Crystals that contain oxygen and their calculated Poisson's ratio and static permittivity

The table below lists the Poisson's ratio and static permittivity of 15 crystals that contain oxygen, as calculated with PBEsol in VASP. These calculations leave open whether all the crystals can be made, since some of them have so far existed only on paper.

```json
[
  {"crystal": "LuYO3", "structure": "P-3m1", "Poisson's ratio": 0.353, "static relative permittivity": 19.18},
  {"crystal": "Sr2ScTaO6", "structure": "Fm-3m", "Poisson's ratio": 0.251, "static relative permittivity": 147.12},
  {"crystal": "Al2GaInO6", "structure": "Cm", "Poisson's ratio": 0.316, "static relative permittivity": 10.38},
  {"crystal": "K2IClO6", "structure": "Pm", "Poisson's ratio": 0.276, "static relative permittivity": 6.35},
  {"crystal": "La2LuScO6", "structure": "P-6m2", "Poisson's ratio": 0.314, "static relative permittivity": 19.59},
  {"crystal": "MgZnSi2O6", "structure": "C2/c", "Poisson's ratio": 0.235, "static relative permittivity": 7.30},
  {"crystal": "NaPTeH2O3", "structure": "Cm", "Poisson's ratio": 0.265, "static relative permittivity": 8.07},
  {"crystal": "Hf2SiGeO8", "structure": "Cmm2", "Poisson's ratio": 0.271, "static relative permittivity": 28.44},
  {"crystal": "ThZrTiO6", "structure": "Cm", "Poisson's ratio": 0.324, "static relative permittivity": 32.94},
  {"crystal": "Ba4ZrHf2TiO12", "structure": "P4/mmm", "Poisson's ratio": 0.243, "static relative permittivity": 158.15},
  {"crystal": "PbSbAsO6", "structure": "P312", "Poisson's ratio": 0.304, "static relative permittivity": 17.36},
  {"crystal": "GaInO3", "structure": "P6_3/mmc", "Poisson's ratio": 0.320, "static relative permittivity": 12.56},
  {"crystal": "RbNaLi2O2", "structure": "Pmn2_1", "Poisson's ratio": 0.245, "static relative permittivity": 8.45},
  {"crystal": "Y3AlO6", "structure": "R3", "Poisson's ratio": 0.300, "static relative permittivity": 16.30},
  {"crystal": "Li2NbBiO6", "structure": "R3", "Poisson's ratio": 0.319, "static relative permittivity": 20.29}
]
```

The highest static permittivity in this set belongs to Ba4ZrHf2TiO12 (158.15), and the lowest static permittivity belongs to K2IClO6 (6.35). In this table, Poisson's ratio and static permittivity show no clear relation to each other.